Listed: basal-plane lattice thermal conductivity at 300 K and minimum optical phonon frequency of 13 crystals that contain sulfur, computed with r2SCAN in the unnamed plane-wave code. Mean atomic masses are taken from the formulas, not from the calculations.

| crystal | mean atomic mass (u) | basal-plane lattice thermal conductivity at 300 K (W/(m K)) | min. optical phonon at Γ (cm⁻¹) |
|---|---|---|---|
| CdZnS2 (I-42d) | 60 | 11.1 | 65.2 |
| Cu2ZnSnS4 (P-42m) | 55 | 10.3 | 69.5 |
| Al4CdAs4S (R3m) | 55 | 25.6 | 41.7 |
| Zn2CdHgS4 (R3m) | 72 | 2.1 | 24.7 |
| Cd3HgS4 (P3m1) | 83 | 3.6 | 24.9 |
| Zn3Hg3Se2S4 (P3m1) | 90 | 1.7 | 18.6 |
| Zn5Se4S (R3m) | 67 | 15.3 | 39.2 |
| Cu3SbS4 (I-42m) | 55 | 6.5 | 73.2 |
| CuInS2 (P-4m2) | 61 | 10.5 | 66.4 |
| Zn2Cd2TeS3 (P3m1) | 72 | 3.8 | 28.3 |
| Mg2Zn2CdS5 (I-4m2) | 45 | 12.0 | 52.9 |
| Zn2TeS (R3m) | 73 | 10.3 | 54.9 |
| MgHg4S5 (I-4m2) | 99 | 1.3 | 18.3 |

Cu3SbS4 has the highest minimum optical phonon frequency in the table, at 73.2 cm⁻¹. MgHg4S5 has the lowest, at 18.3 cm⁻¹. Where the mean atomic mass is higher, the minimum optical phonon frequency is usually lower. Compare CuInS2 (mean atomic mass 61 u, minimum optical phonon frequency 66.4 cm⁻¹) with Al4CdAs4S (mean atomic mass 55 u, minimum optical phonon frequency 41.7 cm⁻¹). CuInS2 has the higher mean atomic mass, yet the higher minimum optical phonon frequency. Averaged over the 4 crystals that contain mercury, the minimum optical phonon frequency is 21.6 cm⁻¹. Over the remaining crystals it is 54.6 cm⁻¹. With almost equal mean atomic mass, 72 u for Zn2Cd2TeS3 and 73 u for Zn2TeS, the two still differ clearly in minimum optical phonon frequency (28.3 cm⁻¹ and 54.9 cm⁻¹).